**Calculated defect formation energy, maximum shift of a host atom and outward shift of the neighbours of gallium vacancies in crystals that contain phosphorus**

For 10 gallium vacancies in crystals that contain phosphorus, the defect formation energy, maximum shift of a host atom and outward shift of the neighbours were calculated with VASP at the PBEsol level and are given in the table.

| crystal | crystal structure | defect | defect formation energy (eV) | max. shift of a host atom (Å) | mean outward shift of neighbours (Å) |
|---|---|---|---|---|---|
| Ga6AsP2N3 | Cm | Ga vacancy (site 1 of 6), cell of 23 atoms | 1.703 | 0.5 | -0.376 |
| AlGa3As2P2 | P3m1 | Ga vacancy (site 3 of 3), cell of 31 atoms | 3.735 | 0.3 | -0.163 |
| GaIn3P4 | P-43m | Ga vacancy, cell of 31 atoms | 4.448 | 0.2 | -0.203 |
| Al2GaP3 | C222 | Ga vacancy, cell of 23 atoms | 4.463 | 0.1 | -0.001 |
| Ga6PN5 | P3m1 | Ga vacancy (site 6 of 6), cell of 35 atoms | 4.588 | 0.3 | 0.281 |
| Ga2AsP | Cmm2 | Ga vacancy (site 4 of 4), cell of 31 atoms | 3.680 | 0.4 | -0.252 |
| Ga2SbP | P3m1 | Ga vacancy (next to 1 P and 3 Sb), cell of 35 atoms | 1.226 | 0.5 | -0.388 |
| Al3Ga2AsP4 | Cm | Ga vacancy (site 1 of 2), cell of 29 atoms | 4.642 | 0.1 | -0.120 |
| Ga2In2As3P | R3m | Ga vacancy (next to 3 As and 1 P), cell of 31 atoms | 3.300 | 0.5 | -0.195 |
| AlGa3P4 | Pmm2 | Ga vacancy (site 2 of 2), cell of 31 atoms | 4.530 | 0.2 | -0.145 |

Crystals with a higher defect formation energy mostly also have a larger outward shift of the neighbours. The trend is broken by the Ga vacancy in GaIn3P4 and the Ga vacancy in AlGa3As2P2. With 4.448 eV, the Ga vacancy in GaIn3P4 has a higher defect formation energy than the Ga vacancy in AlGa3As2P2 with 3.735 eV, but the outward shift of the neighbours of the Ga vacancy in GaIn3P4 (-0.203 Å) is smaller than that of the Ga vacancy in AlGa3As2P2 (-0.163 Å). The Ga vacancy in Ga6PN5 has the largest outward shift of the neighbours (0.281 Å) and the Ga vacancy in Ga2SbP the smallest (-0.388 Å).